Computed maximum gap near the Fermi level and maximum atomic spin moment for gallium vacancies

The maximum gap near the Fermi level and maximum atomic spin moment in this table came from LDA calculations run in SIESTA, one for each of the 10 gallium vacancies. Before any of this, the crystal structures had been relaxed with PBE.

```
crystal     crystal structure                                                                  defect  max. gap near the Fermi level (eV)  max. spin moment of an atom (μB)
GaSe                        –                                     Ga vacancy, sheet, cell of 63 atoms                               1.554                               0.2
GaTe                        –                                     Ga vacancy, sheet, cell of 35 atoms                               0.647                               0.3
AlGa5P6                  P3m1                              Ga vacancy (site 1 of 5), cell of 47 atoms                               0.794                               0.4
GaInO3                    R3c                                            Ga vacancy, cell of 39 atoms                               1.388                               0.4
ZnGa2O4                spinel                                            Ga vacancy, cell of 27 atoms                               1.822                               0.4
AlGaO3                     Cm                              Ga vacancy (6-fold site), cell of 29 atoms                               3.049                               0.5
GaN                  wurtzite  Ga vacancy, +4.5% biaxial strain in the (0001) plane, cell of 35 atoms                               0.791                               0.6
Al2GaN3                    Cm                              Ga vacancy (site 2 of 2), cell of 23 atoms                               2.204                               0.6
Al3Ga2InN6                 P1                              Ga vacancy (site 2 of 2), cell of 35 atoms                               1.772                               0.7
AlGa4InN6                P3m1                              Ga vacancy (site 1 of 4), cell of 35 atoms                               0.459                               0.7
```

For maximum gap near the Fermi level, the range ran from 0.459 eV for the Ga vacancy in AlGa4InN6 up to 3.049 eV for the Ga vacancy in AlGaO3. We looked for a link between maximum gap near the Fermi level and maximum atomic spin moment and, for these crystals, did not find a clear one.